Calculated maximum shift of a host atom and defect formation energy of molybdenum vacancies

For 7 molybdenum vacancies, the maximum shift of a host atom and defect formation energy were calculated with PBE, using VASP 6.6.1. The results are given in the table below.

| crystal | crystal structure | defect | max. shift of a host atom (Å) | defect formation energy (eV) |
|---|---|---|---|---|
| WMoO6 | P4mm | Mo vacancy, cell of 31 atoms | 1.715 | 15.4 |
| HfMoCN | P3m1 | Mo vacancy, cell of 35 atoms | 0.147 | 3.2 |
| WMoSi2Ge2 | P4mm | Mo vacancy, cell of 23 atoms | 0.073 | 3.0 |
| ScTaMo4 | F-43m | Mo vacancy, cell of 23 atoms | 0.163 | 2.9 |
| MoSiC2 | P6_3mc | Mo vacancy, cell of 31 atoms | 0.174 | 2.4 |
| ReMo | R-3m | Mo vacancy, cell of 31 atoms | 0.059 | 2.2 |
| ZrMoTe8 | P422 | Mo vacancy, cell of 39 atoms | 0.294 | 1.9 |

At the upper end of the maximum shift of a host atom values is the Mo vacancy in WMoO6, with 1.715 Å. At the lower end is the Mo vacancy in ReMo, with 0.059 Å. There is no clear connection between the maximum shift of a host atom and the defect formation energy of these crystals. For these defects, which are neutral, the energies are based on exchanging atoms with the pure elements.